## Band gaps across crystals of space group P2/m

Below are 10 crystals of space group P2/m. The band gaps shown for them are rSCAN results from VASP 6.6.1. The geometries were fixed in advance. They had been relaxed with PBEsol. The mean atomic mass needs no calculation of this kind. You can read it off the formula.

```
crystal     mean atomic mass (u)  band gap (eV)
WMo5                         111           0.00
HfSn3O8                       55           2.29
PdPtTe4                      135           0.00
Si3SnO8                       28           3.73
ZrSi3O8                       25           1.78
HfGe3O8                       44           2.18
Nb5W                         108           0.00
ZrNb2Mo3C6                    53           0.00
HfSi3O8                       33           2.38
AgAu2Pt                      174           0.00
```

- Take this series: HfSi3O8 2.38 eV, HfGe3O8 2.18 eV, HfSn3O8 2.29 eV. One element steps down its group. The band gap goes up at some steps and down at others.
- Put the mean atomic mass next to the band gap. Where the mean atomic mass is higher, the band gap is mostly smaller.
- HfSn3O8 and ZrSi3O8 break the pattern. The mean atomic mass of HfSn3O8 is higher: 55 u against 25 u. But its band gap is larger: 2.29 eV against 1.78 eV.
- Group the crystals. The 5 that contain oxygen have a mean band gap of 2.47 eV. The remaining ones have a mean of 0.00 eV.